## Results for crystals that contain rhenium: densities of states near the Fermi level

For 12 crystals that contain rhenium, the densities of states near the Fermi level were computed with GPAW 26.7.0 using r2SCAN. The values are collected in the table below. Only the mean atomic mass is independent of the calculations. It is obtained from the formula of each crystal.

| crystal | structure | mean atomic mass (u) | DOS within 0.2 eV of the Fermi level (states/eV per atom) |
|---|---|---|---|
| Na4ReSN2 | P4/mmm | 42 | 0.2 |
| ReB3 | R-3m | 55 | 0.3 |
| ReB2 | Pmmn | 69 | 0.3 |
| ZnReN2 | P6_3/mmc | 70 | 0.2 |
| Ta2ReMoP4 | P3m1 | 96 | 0.4 |
| TiReGe | P-62m | 102 | 0.2 |
| V3Re7 | P3m1 | 146 | 1.2 |
| AlRe3 | Cmcm | 146 | 0.7 |
| TaNbRe2 | C2/m | 162 | 0.5 |
| TaReW | Amm2 | 184 | 0.5 |
| ReW3 | P4/mmm | 184 | 0.6 |
| Re7W3 | P3m1 | 185 | 0.9 |

A higher density of states near the Fermi level generally goes along with a higher mean atomic mass in this table. Counter to this trend, the density of states near the Fermi level of V3Re7 (1.2 states/eV per atom) is higher than that of TaReW (0.5 states/eV per atom), and yet the mean atomic mass of V3Re7 (146 u) is lower than that of TaReW (184 u). A further exception is provided by ReB3 and TiReGe. Although ReB3 has the higher density of states near the Fermi level (0.3 states/eV per atom against 0.2 states/eV per atom), its mean atomic mass is lower than that of TiReGe (55 u against 102 u).